For this report, the electron affinity, ionisation energy and band gap of 8 films with (11-20) faces were calculated with r2SCAN+D4 using VASP 6.6.1, and the results are collected in the following table. The crystal structures used here had already been relaxed with r2SCAN before these calculations were carried out.

| crystal | crystal structure | film | electron affinity (eV) | ionisation energy (eV) | band gap (eV) |
|---|---|---|---|---|---|
| Cs2O(11-20) | R-3m | 4.1 Å | 0.9 | 1.95 | 1.045 |
| SiC(11-20) | wurtzite | 9.2 Å, H-capped | 2.0 | 5.26 | 3.245 |
| BaMgC2O6(11-20) | R-3m | 10.1 Å | 2.4 | 6.88 | 4.443 |
| MgTe(11-20) | wurtzite | 9.2 Å | 2.8 | 6.20 | 3.347 |
| MgS2(11-20) | R-3m | 5.9 Å | 3.6 | 5.00 | 1.442 |
| MgCdS2(11-20) | R3m | 8.1 Å | 3.6 | 6.54 | 2.903 |
| GaInP2(11-20) | P3m1 | 8.0 Å | 3.7 | 5.65 | 1.966 |
| SbAs(11-20) | R3m | 10.1 Å | 4.6 | 4.82 | 0.248 |

In most cases, the crystals with a larger band gap are also the ones whose ionisation energy is higher, so the two properties tend to rise together. One exception can be seen when comparing Cs2O(11-20) with SbAs(11-20). Although Cs2O(11-20) has the larger band gap (1.045 eV against 0.248 eV), its ionisation energy of 1.95 eV is lower than that of SbAs(11-20), which is 4.82 eV. At 4.443 eV, the band gap of BaMgC2O6(11-20) is the largest in the table, whereas SbAs(11-20) has the smallest band gap, with 0.248 eV. The 4 crystals that contain magnesium have a mean band gap of 3.034 eV, compared with 1.626 eV for the rest.